The table lists the Poisson's ratio, volume per atom and bulk modulus of 14 crystals of two elements, as calculated with PBEsol in GPAW 26.7.0.

```
crystal             Poisson's ratio  volume per atom (Å³)  bulk modulus (GPa)
Cs2Se3 (Cmc2_1)              0.2554                35.787                  12
SiSe2 (I-42d)                0.2284                25.375                  23
MgSe (zinc blende)           0.3581                26.148                  48
YSe (zinc blende)            0.4430                31.332                  56
LaTe (rock salt)             0.3353                32.536                  62
YAl (CsCl type)              0.2654                22.640                  68
YAu (CsCl type)              0.3332                22.398                  96
YS (rock salt)               0.2942                20.274                 105
MgPd (P4/mmm)                0.3422                15.501                 107
Cd3Mo (Cu3Au type)           0.3126                18.043                 123
ZrH2 (I4/mmm)                0.3900                 8.879                 143
FeAs2 (Pnnm)                 0.1934                14.784                 160
NiO (rock salt)              0.3749                 8.725                 189
WMo (CsCl type)              0.2933                15.495                 301
```

When the crystals are compared by volume per atom, those with the larger values are mostly found to have a lower bulk modulus. This does not hold for every pair. LaTe has a larger volume per atom than SiSe2 (32.536 Å³ against 25.375 Å³), but a higher bulk modulus (62 GPa against 23 GPa). Among the listed crystals, 4 contain selenium. Their mean volume per atom is 29.660 Å³, against 17.927 Å³ for the others. Of all crystals in the table, NiO has the smallest volume per atom (8.725 Å³) and Cs2Se3 the largest (35.787 Å³). A nearly equal volume per atom (15.501 Å³ and 15.495 Å³) does not imply a similar bulk modulus, as is seen for MgPd and WMo, with 107 GPa and 301 GPa.